**Point defects in crystals that contain hafnium compared by maximum gap near the Fermi level and maximum shift of a host atom**

Here we collect 14 point defects in crystals that contain hafnium and list their maximum gap near the Fermi level and maximum shift of a host atom. All values were calculated with PBE+D3(BJ), using GPAW.

| crystal | crystal structure | defect | max. gap near the Fermi level (eV) | max. shift of a host atom (Å) |
|---|---|---|---|---|
| Hf2Se3S | P-3m1 | S-on-Se antisite (site 1 of 3), cell of 36 atoms | 0.3 | 0.035 |
| Hf5SeS9 | P3m1 | Se-on-S antisite (site 9 of 9), cell of 45 atoms | 0.4 | 0.048 |
| Hf3Se2S4 | P-3m1 | Cu interstitial, cell of 37 atoms | 0.3 | 0.110 |
| HfS2 | CdI2 type | H interstitial, +3% biaxial strain in the (0001) plane, cell of 28 atoms | 1.0 | 0.139 |
| Hf2SeS3 | P3m1 | Hf interstitial, cell of 25 atoms | 0.5 | 0.159 |
| ZrHfSn2S8 | P3m1 | H interstitial, cell of 37 atoms | 0.7 | 0.201 |
| Hf3SnS8 | P-3m1 | H interstitial, cell of 37 atoms | 0.7 | 0.214 |
| ZrHf2S6 | P-3m1 | S-on-Zr antisite, cell of 36 atoms | 0.9 | 0.223 |
| HfTiCl8 | P2 | Cl vacancy (site 4 of 4), cell of 29 atoms | 2.4 | 0.322 |
| HfTiSn2S8 | P3m1 | S vacancy (site 4 of 8), cell of 35 atoms | 0.3 | 0.700 |
| ZrHfS4 | P2/m | Zr vacancy, cell of 23 atoms | 1.0 | 0.902 |
| HfSeS | P3m1 | Hf vacancy (site 1 of 4), cell of 35 atoms | 0.2 | 0.949 |
| ZrHfSeS3 | P3m1 | S interstitial, cell of 25 atoms | 0.5 | 1.044 |
| HfSnSe2S2 | P3m1 | S interstitial, cell of 25 atoms | 0.5 | 1.052 |

The largest maximum shift of a host atom in the table belongs to the S interstitial in HfSnSe2S2, at 1.052 Å, and the smallest to the S-on-Se antisite in Hf2Se3S, at 0.035 Å. If you look for a link between maximum shift of a host atom and maximum gap near the Fermi level in these data, you will not find a clear one.